### Crystals of space group C2/m and their mean nearest-neighbour distance and density

The table below covers 7 crystals of space group C2/m. The mean nearest-neighbour distance and density in it were calculated with PBEsol, using VASP. You get the mean atomic mass straight from the formula, so it isn't a calculated result.

```
crystal       mean atomic mass (u)  mean nearest-neighbour distance (Å)  density (g/cm³)
In2Ag2Au3Sb3                 140.2                                 2.79            10.16
Ag2BiPS4                      73.0                                 2.60             6.38
Hf3Co4Ni2Si6                  70.5                                 2.34             8.97
ZrHf4O10                      64.3                                 2.17            10.08
K2BaSnO4                      49.8                                 2.31             4.78
Nb3WO8                        49.2                                 2.00             7.12
Ca4AgAuO6                     46.8                                 2.18             5.77
```

- Among these crystals, In2Ag2Au3Sb3 has the largest mean nearest-neighbour distance, 2.79 Å, while Nb3WO8 has the smallest, 2.00 Å.
- So mean nearest-neighbour distance and mean atomic mass tend to rise together, and a larger mean nearest-neighbour distance generally means a higher mean atomic mass.
- Against the trend, K2BaSnO4 has a larger mean nearest-neighbour distance than ZrHf4O10, 2.31 Å against 2.17 Å, and a mean atomic mass that is lower, 49.8 u against 64.3 u.